For each of 10 crystals of four elements, the table gives band gap, effective hole mass, volume per atom and formation energy. These are RPBE results obtained with GPAW 26.7.0.

| crystal | band gap (eV) | hole mass (mₑ) | volume per atom (Å³) | formation energy (eV/atom) |
|---|---|---|---|---|
| NaAgPdH4 (I-4m2) | 0.4 | 0.956 | 12.397 | 0.027 |
| LaScAl2O6 (Fm-3m) | 1.7 | 0.739 | 10.744 | -2.796 |
| LuYGaN3 (Imm2) | 1.1 | 0.392 | 13.141 | -0.880 |
| Zn3TeSeS (P3m1) | 0.4 | 0.232 | 25.162 | -0.609 |
| Al2InSbP2 (I-4m2) | 0.9 | 0.202 | 26.099 | -0.320 |
| MgPbTeSe (P3m1) | 1.0 | 0.540 | 38.843 | -0.678 |
| LaLuAl2O6 (Fm-3m) | 3.3 | 0.821 | 10.922 | -2.911 |
| MgSnTeSe (P3m1) | 0.6 | 0.348 | 35.836 | -0.590 |
| YScAl2O6 (R32) | 4.0 | 0.951 | 10.338 | -2.984 |
| AlGa2BP4 (Pm) | 0.8 | 0.296 | 18.990 | -0.298 |

Volume per atom ranges from 10.338 Å³ for YScAl2O6 to 38.843 Å³ for MgPbTeSe. As a tendency, effective hole mass is smaller in crystals whose volume per atom is larger. One exception: MgPbTeSe, with volume per atom 38.843 Å³, has an effective hole mass of 0.540 mₑ, while Zn3TeSeS, with volume per atom 25.162 Å³, has 0.232 mₑ. So MgPbTeSe has the larger volume per atom but its effective hole mass is larger. Crystals that contain selenium (3 of them) average 33.280 Å³ in volume per atom. The remaining crystals average 14.662 Å³.